### Crystals of space group P31m that contain sulfur: effective electron mass, band gap, mean nearest-neighbour distance and effective hole mass

Calculations with PBE+D3(BJ) in VASP 6.6.1 gave the effective electron mass, band gap, mean nearest-neighbour distance and effective hole mass of the 9 crystals of space group P31m that contain sulfur listed here.

| crystal | electron mass (mₑ) | band gap (eV) | mean nearest-neighbour distance (Å) | hole mass (mₑ) |
|---|---|---|---|---|
| Al4TeSe2S | 0.5 | 1.1 | 2.431 | 0.4 |
| Mg3Zn2CdSe3S3 | 0.2 | 1.8 | 2.416 | 0.4 |
| Al4Te2SeS | 0.5 | 0.9 | 2.499 | 0.3 |
| Ga6In6TeSe5S6 | 0.1 | 0.5 | 2.520 | 0.3 |
| Ga3In9TeSe6S5 | 0.1 | 0.6 | 2.567 | 0.2 |
| Ga6In6TeSe9S2 | 0.1 | 0.5 | 2.554 | 0.2 |
| GaIn3TeSe2S | 0.1 | 0.4 | 2.597 | 0.2 |
| Ga3In9TeSe9S2 | 0.1 | 0.4 | 2.602 | 0.1 |
| Ga6In6Te2Se9S | 0.1 | 0.4 | 2.571 | 0.1 |

The largest mean nearest-neighbour distance was found for Ga3In9TeSe9S2, at 2.602 Å. The smallest mean nearest-neighbour distance belonged to Mg3Zn2CdSe3S3, at 2.416 Å. Crystals with a larger mean nearest-neighbour distance mostly had a smaller band gap. Ga3In9TeSe6S5 was an exception when compared with Ga6In6TeSe5S6. Its mean nearest-neighbour distance was larger, 2.567 Å against 2.520 Å, and yet its band gap was larger, 0.6 eV against 0.5 eV.